Calculations with r2SCAN, performed in the unnamed code, provide the birefringence and density of 13 crystals that contain oxygen, which are shown in the table.

```
crystal      structure  birefringence, extraordinary less ordinary index  density (g/cm³)
ZnSnO3             R-3                                             −0.07              6.8
YAl3O6              R3                                             −0.04              4.6
LiNbO3             R3c                                             −0.06              4.6
MgO          rock salt                                              0.00              3.6
ZrTiO4          I4_1md                                              0.16              4.8
RbBrO3             R3m                                             −0.13              3.9
LaCuO2        P6_3/mmc                                             −0.13              5.4
Mg3ZnSiSnO8        R3m                                             −0.03              4.7
YAgO2         P6_3/mmc                                             −0.06              5.8
Sr3V2O8           R-3m                                              0.01              4.5
LiAlO2            R-3m                                             −0.05              3.4
PaYO4         I4_1/amd                                              0.05              8.3
LiTaO3             R-3                                             −0.32              7.0
```

The birefringence does not follow the density in any evident way here. Among the crystals in the table, PaYO4 has the highest density, at 8.3 g/cm³, and LiAlO2 the lowest, at 3.4 g/cm³.